The following table summarizes the lattice parameter a, density and formation energy of 10 crystals of space group P4/nmm that contain tellurium, as calculated with the unnamed plane-wave code at the PBEsol level. The mean atomic mass in the table is not a result of the calculations but follows directly from the chemical formula.

| crystal | a (Å) | density (g/cm³) | formation energy (eV/atom) | mean atomic mass (u) |
|---|---|---|---|---|
| HfGeTe | 3.84 | 10.113 | -0.742 | 126.2 |
| CuBiTeO | 4.00 | 9.082 | -0.580 | 104.0 |
| GeTe | 4.18 | 6.460 | -0.089 | 100.1 |
| LaBiTe2O | 4.25 | 7.231 | -1.560 | 123.8 |
| Na2Ag2TeSe | 4.35 | 5.633 | -0.550 | 78.0 |
| La2SbTe3 | 4.42 | 7.133 | -1.357 | 130.4 |
| Pb2TeSe | 4.44 | 8.318 | -0.435 | 155.2 |
| NaAgTe | 4.48 | 5.774 | -0.520 | 86.2 |
| KAgTe | 4.72 | 5.195 | -0.593 | 91.5 |
| BaCuTe2 | 4.82 | 6.442 | -0.924 | 114.0 |

The lattice parameter a ranges from 3.84 Å for HfGeTe to 4.82 Å for BaCuTe2. On the whole, crystals with a larger lattice parameter a are found to have a lower density.

An exception is found for Pb2TeSe and GeTe. The lattice parameter a of Pb2TeSe is larger (4.44 Å against 4.18 Å), yet its density is higher (8.318 g/cm³ against 6.460 g/cm³). The trend is not followed by BaCuTe2 and Na2Ag2TeSe either. With 4.82 Å, BaCuTe2 has the larger lattice parameter a of the two (compared with 4.35 Å for Na2Ag2TeSe), but its density of 6.442 g/cm³ is higher than that of Na2Ag2TeSe, 5.633 g/cm³.